Listed below are the change in volume per atom, substitution energy and density of states near the Fermi level of 9 point defects in crystals that contain aluminium. The numbers come from calculations with HSE06 as the method and the unnamed code as the code.

| crystal | crystal structure | defect | change in volume (%) | substitution energy (eV) | DOS within 0.4 eV of the Fermi level (states/eV per atom) |
|---|---|---|---|---|---|
| AlIr | CsCl type | Au-doped, cell of 32 atoms | 1.3 | 2.91 | 0.21 |
| AlPt | P2_13 | Ag-doped, cell of 32 atoms | 0.7 | 1.97 | 0.09 |
| AlP | NiAs type | Sn-doped, cell of 72 atoms | 0.9 | 1.63 | 0.12 |
| Al3Rh2Ru | P4/mmm | Zn-doped, cell of 24 atoms | 0.1 | 1.54 | 0.21 |
| NbAlRu2 | Heusler | Si-doped, cell of 32 atoms | -0.6 | 0.72 | 0.18 |
| Nb4Al3 | P6/mmm | Zn-doped, cell of 28 atoms | -0.3 | 0.29 | 0.59 |
| TiAl | P4/mmm | Hf-doped, cell of 32 atoms | 1.1 | 0.26 | 0.60 |
| TiAlCu2 | Heusler | Hf-doped, cell of 32 atoms | 1.3 | -0.06 | 0.33 |
| Ti5Al2C3 | R-3m | Si-doped, cell of 40 atoms | -0.9 | -0.34 | 0.24 |

The density of states near the Fermi level and the substitution energy move mostly in opposite directions: a higher density of states near the Fermi level usually goes with a lower substitution energy. Compare Au-doped AlIr with Sn-doped AlP: although Au-doped AlIr has the higher density of states near the Fermi level, 0.21 states/eV per atom as opposed to 0.12 states/eV per atom, its substitution energy (2.91 eV) is higher than that of Sn-doped AlP (1.63 eV). The 3 crystals that contain titanium have a mean substitution energy of -0.05 eV, the others one of 1.51 eV. Of all crystals in the table, Au-doped AlIr has the highest substitution energy, at 2.91 eV, and Si-doped Ti5Al2C3 the lowest, at -0.34 eV.